## The mean nearest-neighbour distance, density of states near the Fermi level and lattice parameter c of crystals of the WC type

This table contains the mean nearest-neighbour distance, density of states near the Fermi level and lattice parameter c of 11 crystals of the WC type. All values were obtained from calculations with r2SCAN+rVV10 in VASP 6.6.1.

| crystal | mean nearest-neighbour distance (Å) | DOS within 0.2 eV of the Fermi level (states/eV per atom) | c (Å) |
|---|---|---|---|
| TiCo | 2.489 | 1.23 | 3.719 |
| NiMo | 2.630 | 0.91 | 4.267 |
| AlCo | 2.452 | 0.48 | 3.787 |
| InAg | 2.950 | 0.27 | 4.619 |
| BN | 1.807 | 0.20 | 2.219 |
| MoC | 2.192 | 0.20 | 2.817 |
| TiSe | 2.594 | 0.19 | 3.381 |
| InN | 2.359 | 0.10 | 2.916 |
| ZrSe | 2.744 | 0.09 | 3.624 |
| NbN | 2.227 | 0.08 | 2.873 |
| HfSe | 2.706 | 0.07 | 3.600 |

A tendency can be observed for the lattice parameter c to be larger in crystals whose mean nearest-neighbour distance is larger, though not without exceptions. HfSe departs from this tendency: its mean nearest-neighbour distance is larger than that of AlCo (2.706 Å against 2.452 Å), yet its lattice parameter c is smaller (3.600 Å against 3.787 Å). As one element is replaced by its heavier group neighbours (TiSe 2.594 Å, ZrSe 2.744 Å, HfSe 2.706 Å), the mean nearest-neighbour distance shows no monotonic trend. The largest mean nearest-neighbour distance in the table belongs to InAg, at 2.950 Å, while the smallest is that of BN, at 1.807 Å.